The work function and density of states near the Fermi level given here for 6 films with (001) faces that contain nitrogen came from LDA calculations run in SIESTA. All crystal structures came from an earlier relaxation with PBE.

| crystal | crystal structure | film | work function (eV) | DOS within 0.2 eV of the Fermi level (states/eV per atom) |
|---|---|---|---|---|
| Zr2HfN3(001) | I4/mmm | 20.6 Å | 2.233 | 0.341 |
| ZrTi2N3(001) | Immm | 9.3 Å | 3.446 | 0.364 |
| Ti6CN5(001) | Cmmm | 19.2 Å | 3.201 | 0.376 |
| HfTiN2(001) | Pmmn | 15.8 Å | 3.233 | 0.383 |
| ZrN(001) | rock salt | 9.2 Å | 2.352 | 0.422 |
| TiNbN2(001) | I4_1/amd | 4.3 Å | 3.014 | 0.618 |

The work function ranged from 2.233 eV for Zr2HfN3(001) to 3.446 eV for ZrTi2N3(001). No clear connection between the density of states near the Fermi level and the work function appeared in these data. The 3 crystals that contain zirconium averaged 2.677 eV in work function, while all other crystals averaged 3.149 eV.